**A look at density and mean nearest-neighbour distance across crystals that contain gallium**

We calculated density and mean nearest-neighbour distance for 11 crystals that contain gallium with MACE-MPA-0, using MACE 0.3.16, and put the results in the table below. The mean atomic mass is fixed by the formula alone and isn't an output of the calculations.

```
crystal              density (g/cm³)  mean nearest-neighbour distance (Å)  mean atomic mass (u)
Sc2Nb2Al3GaSb4 (Cm)              6.3                               2.8381                  76.1
Ga3In4As7 (R3m)                  5.2                               2.5741                  85.2
GaTlAsP (P222_1)                 6.1                               2.4900                  95.0
AlGa3As2P2 (Pm)                  4.2                               2.4093                  56.0
ScGaAg2S4 (I-42m)                4.1                               2.4005                  57.3
AlGa5P6 (P3m1)                   3.7                               2.3855                  46.8
GaAlP2 (F-43m)                   3.2                               2.3796                  39.7
GaCuSe2 (P6_3/mmc)               5.2                               2.3482                  72.8
Ga4As2PN (R3m)                   4.9                               2.2658                  59.2
Al2GaInCd2O8 (Pm)                5.8                               1.9854                  42.2
Na2AlGaSi4O12 (C2)               3.5                               1.7366                  22.4
```

There's a general trend here: the larger the mean nearest-neighbour distance, the higher the mean atomic mass, more or less. One exception is AlGa3As2P2 against GaCuSe2: AlGa3As2P2 has the larger mean nearest-neighbour distance (2.4093 Å versus 2.3482 Å), but its mean atomic mass is lower, 56.0 u versus 72.8 u. Of all the crystals listed, Sc2Nb2Al3GaSb4 comes out with the largest mean nearest-neighbour distance, 2.8381 Å, while Na2AlGaSi4O12 has the smallest, 1.7366 Å.